# Calculated formation energy and band gap of crystals of four elements

The data set covers 6 crystals of four elements. Their formation energy and band gap are computed values, from PBE calculations run in Quantum ESPRESSO. The mean atomic mass is not a calculated result. It follows directly from the chemical formula.

| crystal | formation energy (eV/atom) | band gap (eV) | mean atomic mass (u) |
|---|---|---|---|
| Al2In2Sb3P (Pmm2) | -0.175 | 0.1 | 85 |
| Ga3InAs3N (Pmm2) | -0.199 | 0.0 | 70 |
| Sr2VBiO6 (I4/m) | -2.249 | 0.9 | 53 |
| SrCaW2O8 (I-4) | -2.650 | 4.3 | 52 |
| LuScAl2O6 (Fm-3m) | -2.969 | 1.8 | 37 |
| Li2TiZnO4 (P-6m2) | -2.178 | 0.5 | 24 |

- At 4.3 eV, the band gap of SrCaW2O8 is the largest in the table, whereas that of Ga3InAs3N, at 0.0 eV, is the smallest.
- On the whole, formation energy and band gap move in opposite directions: where the formation energy is higher, the band gap tends to be smaller.
- Al2In2Sb3P and Ga3InAs3N go against this tendency. The formation energy of Al2In2Sb3P is higher (-0.175 eV/atom compared with -0.199 eV/atom), but its band gap, at 0.1 eV, is larger than the 0.0 eV of Ga3InAs3N.

Measured band gaps are usually larger than those obtained with PBE. These calculations do not show whether all of these crystals can be made, and some of them exist only on paper.